Each row of the table is one of 15 zinc vacancies in crystals that contain sulfur. The columns hold outward shift of the neighbours, defect formation energy and maximum shift of a host atom, and these were computed in UPET with PET-OMat-S.

```json
[
  {"crystal": "Zn5TeSeS3", "crystal structure": "Imm2", "defect": "Zn vacancy (site 2 of 5), cell of 29 atoms", "mean outward shift of neighbours (Å)": -0.308, "defect formation energy (eV)": 1.90, "max. shift of a host atom (Å)": 0.562},
  {"crystal": "ZnCu2GeS4", "crystal structure": "I-42m", "defect": "Zn vacancy, cell of 31 atoms", "mean outward shift of neighbours (Å)": -0.104, "defect formation energy (eV)": 1.95, "max. shift of a host atom (Å)": 0.120},
  {"crystal": "Zn4Te2SeS", "crystal structure": "P3m1", "defect": "Zn vacancy (next to 3 S and 1 Te), cell of 31 atoms", "mean outward shift of neighbours (Å)": -0.025, "defect formation energy (eV)": 2.18, "max. shift of a host atom (Å)": 0.248},
  {"crystal": "ZnHg3Se2S2", "crystal structure": "Pmm2", "defect": "Zn vacancy, cell of 31 atoms", "mean outward shift of neighbours (Å)": -0.051, "defect formation energy (eV)": 2.71, "max. shift of a host atom (Å)": 0.258},
  {"crystal": "Zn6Se5S", "crystal structure": "Cm", "defect": "Zn vacancy (site 4 of 6), cell of 23 atoms", "mean outward shift of neighbours (Å)": -0.069, "defect formation energy (eV)": 3.23, "max. shift of a host atom (Å)": 0.123},
  {"crystal": "Zn3SeS2", "crystal structure": "R3m", "defect": "Zn vacancy (site 5 of 6), cell of 35 atoms", "mean outward shift of neighbours (Å)": -0.035, "defect formation energy (eV)": 3.42, "max. shift of a host atom (Å)": 0.174},
  {"crystal": "ZnCd2Se2S", "crystal structure": "Imm2", "defect": "Zn vacancy, cell of 29 atoms", "mean outward shift of neighbours (Å)": 0.001, "defect formation energy (eV)": 3.43, "max. shift of a host atom (Å)": 0.194},
  {"crystal": "Zn3Cd3SeS5", "crystal structure": "P3m1", "defect": "Zn vacancy (next to 3 S and 1 Se), cell of 35 atoms", "mean outward shift of neighbours (Å)": 0.075, "defect formation energy (eV)": 3.51, "max. shift of a host atom (Å)": 0.170},
  {"crystal": "Zn2SeS", "crystal structure": "C222", "defect": "Zn vacancy, +0.75% biaxial strain in the (110) plane, cell of 31 atoms", "mean outward shift of neighbours (Å)": -0.056, "defect formation energy (eV)": 3.52, "max. shift of a host atom (Å)": 0.140},
  {"crystal": "Zn5CdSeS5", "crystal structure": "P3m1", "defect": "Zn vacancy (site 1 of 5), cell of 35 atoms", "mean outward shift of neighbours (Å)": -0.030, "defect formation energy (eV)": 3.57, "max. shift of a host atom (Å)": 0.189},
  {"crystal": "Zn6SeS5", "crystal structure": "P3m1", "defect": "Zn vacancy (site 1 of 6), cell of 35 atoms", "mean outward shift of neighbours (Å)": -0.013, "defect formation energy (eV)": 3.75, "max. shift of a host atom (Å)": 0.100},
  {"crystal": "MgZn2S3", "crystal structure": "R3m", "defect": "Zn vacancy (site 1 of 4), cell of 35 atoms", "mean outward shift of neighbours (Å)": 0.011, "defect formation energy (eV)": 3.98, "max. shift of a host atom (Å)": 0.091},
  {"crystal": "Mg3Zn5S8", "crystal structure": "Pm", "defect": "Zn vacancy (site 5 of 5), cell of 31 atoms", "mean outward shift of neighbours (Å)": 0.068, "defect formation energy (eV)": 4.03, "max. shift of a host atom (Å)": 0.210},
  {"crystal": "CdZnS2", "crystal structure": "R3m", "defect": "Zn vacancy, cell of 27 atoms", "mean outward shift of neighbours (Å)": 0.074, "defect formation energy (eV)": 4.08, "max. shift of a host atom (Å)": 0.158},
  {"crystal": "ZnS", "crystal structure": "zinc blende", "defect": "Zn vacancy, cell of 31 atoms", "mean outward shift of neighbours (Å)": -0.026, "defect formation energy (eV)": 4.20, "max. shift of a host atom (Å)": 0.037}
]
```

On the whole, a larger outward shift of the neighbours goes with a higher defect formation energy in this table. A few crystals may not follow this. The tendency does not hold everywhere. Take the Zn vacancy in Zn3Cd3SeS5 and the Zn vacancy in ZnS. The outward shift of the neighbours of the Zn vacancy in Zn3Cd3SeS5 is 0.075 Å and that of the Zn vacancy in ZnS is −0.026 Å, so the Zn vacancy in Zn3Cd3SeS5 has the larger outward shift of the neighbours. Even so, the defect formation energy of the Zn vacancy in Zn3Cd3SeS5 is lower than that of the Zn vacancy in ZnS, 3.51 eV compared with 4.20 eV.

Likewise, compare the Zn vacancy in Zn4Te2SeS with the Zn vacancy in Zn2SeS. The outward shift of the neighbours is larger for the Zn vacancy in Zn4Te2SeS, at −0.025 Å rather than −0.056 Å. The defect formation energy does not follow this order. It is lower for the Zn vacancy in Zn4Te2SeS, 2.18 eV against 3.52 eV. The outward shift of the neighbours is largest for the Zn vacancy in Zn3Cd3SeS5 (0.075 Å) and smallest for the Zn vacancy in Zn5TeSeS3 (−0.308 Å).